### Bulk modulus and elastic constant C11 of crystals of two elements

This table gives bulk modulus and elastic constant C11 for 14 crystals of two elements. Calculations done in MACE 0.3.16 at the MACE-MPA-0 level.

| crystal | bulk modulus (GPa) | C11 (GPa) |
|---|---|---|
| Al2Pt (antifluorite) | 117.3 | 152.64 |
| La3Mg (Cu3Au type) | 23.7 | 36.33 |
| HfAl3 (I4/mmm) | 118.3 | 210.92 |
| ScC (rock salt) | 140.8 | 264.04 |
| GePb4 (R-3m) | 29.3 | 37.34 |
| VAg3 (Cu3Au type) | 73.3 | 86.10 |
| Si11Sn (P3m1) | 79.9 | 136.44 |
| La3Pb (Cu3Au type) | 37.7 | 53.87 |
| Mg2Pd (P6_222) | 64.6 | 106.31 |
| MoPb2 (P6_222) | 71.2 | 92.31 |
| Pd8Mo (I4/mmm) | 173.1 | 282.54 |
| MoSi2 (P6_222) | 261.1 | 482.16 |
| Si11Pb (P3m1) | 77.8 | 132.31 |
| Hf3Pt (Pm-3n) | 133.5 | 202.93 |

The bulk modulus of MoSi2 is the highest here, 261.1 GPa. That of La3Mg is the lowest, 23.7 GPa. Crystals with a higher elastic constant C11 mostly have a higher bulk modulus too. Not without exceptions. Mg2Pd is an exception with respect to VAg3. Its elastic constant C11 is higher (106.31 GPa against 86.10 GPa), but its bulk modulus is lower (64.6 GPa against 73.3 GPa).